This table gives the lattice parameter c and mean nearest-neighbour distance of 6 crystals of space group P6_3/mcm that contain aluminium. The values come from PBEsol calculations run in VASP.

| crystal | c (Å) | mean nearest-neighbour distance (Å) |
|---|---|---|
| Ti3Nb2Al3 | 5.165 | 2.650 |
| Hf3Ta2Al3 | 5.370 | 2.757 |
| Hf3V2Al3 | 5.090 | 2.684 |
| Zr3Nb2Al3 | 5.261 | 2.778 |
| Hf3Cr2Al3 | 5.030 | 2.639 |
| Hf3Nb2Al3 | 5.278 | 2.756 |

The mean nearest-neighbour distance ranges from 2.639 Å for Hf3Cr2Al3 to 2.778 Å for Zr3Nb2Al3. A larger mean nearest-neighbour distance tends to go with a larger lattice parameter c. The rule does not hold for every pair. Against the trend, the lattice parameter c of Hf3V2Al3 is smaller than that of Ti3Nb2Al3, at 5.090 Å against 5.165 Å. This holds although the mean nearest-neighbour distance of Hf3V2Al3 is larger, at 2.684 Å against 2.650 Å. In the series Hf3V2Al3 2.684 Å, Hf3Nb2Al3 2.756 Å, Hf3Ta2Al3 2.757 Å, only one element changes, moving down its group. The mean nearest-neighbour distance increases every time.